Using UPET 0.3.1 with PET-OMAD-S, we calculated the volume per atom, elastic constant C11 and linear thermal expansion coefficient at 300 K of 9 crystals of three elements. The table summarises these values. The mean atomic mass is simply worked out from the formula, so it is not a result of the calculations.

| crystal | volume per atom (Å³) | C11 (GPa) | linear thermal expansion at 300 K (×10⁻⁶/K) | mean atomic mass (u) |
|---|---|---|---|---|
| NbWMo2 (Heusler) | 15.87 | 406.4 | 5 | 117.2 |
| NaMgAs (P4/nmm) | 22.78 | 71.9 | 31 | 40.7 |
| HfSiSe (P4/nmm) | 17.61 | 212.3 | 10 | 95.2 |
| WSiGe (I4mm) | 14.14 | 363.6 | 8 | 94.9 |
| CoAsS (P2_13) | 13.89 | 324.2 | 8 | 55.3 |
| Al2GaN3 (P-3m1) | 8.67 | 554.3 | 7 | 27.6 |
| ScInO3 (P6_3/mmc) | 12.74 | 260.8 | 6 | 41.6 |
| MgCdSe2 (R-3m) | 21.37 | 110.2 | 18 | 73.7 |
| ScAlPd2 (Heusler) | 15.66 | 162.4 | 14 | 71.2 |

Crystals with a larger linear thermal expansion coefficient at 300 K mostly have a lower elastic constant C11, although this is a tendency rather than a strict rule. An exception appears with WSiGe and ScInO3. The elastic constant C11 of WSiGe is higher (363.6 GPa, against 260.8 GPa for ScInO3), even though WSiGe has the larger linear thermal expansion coefficient at 300 K (8 ×10⁻⁶/K, against 6 ×10⁻⁶/K).